**Crystals of space group R3m compared by density and mean nearest-neighbour distance**

Here are 9 crystals of space group R3m. Their density and mean nearest-neighbour distance were calculated with MACE-MPA-0 in MACE 0.3.16. Mean atomic mass comes straight from the formula, not from the calculations.

| crystal | mean atomic mass (u) | density (g/cm³) | mean nearest-neighbour distance (Å) |
|---|---|---|---|
| Zr2Rh2BiSb | 120 | 9.2 | 2.728 |
| Zr2HfTi2N5 | 53 | 7.9 | 2.212 |
| Ga3InN4 | 48 | 6.2 | 1.975 |
| ZnPbTeSe | 120 | 5.8 | 2.679 |
| Si2GeN4 | 26 | 4.9 | 1.854 |
| Mg2Zn2CdO5 | 37 | 4.7 | 2.011 |
| Al4Ga3As7 | 60 | 4.3 | 2.477 |
| ScAgS2 | 54 | 4.2 | 2.531 |
| MgCd3S4 | 61 | 4.0 | 2.533 |

The density ranges from 4.0 g/cm³ for MgCd3S4 to 9.2 g/cm³ for Zr2Rh2BiSb. The mean atomic mass says little about the density here.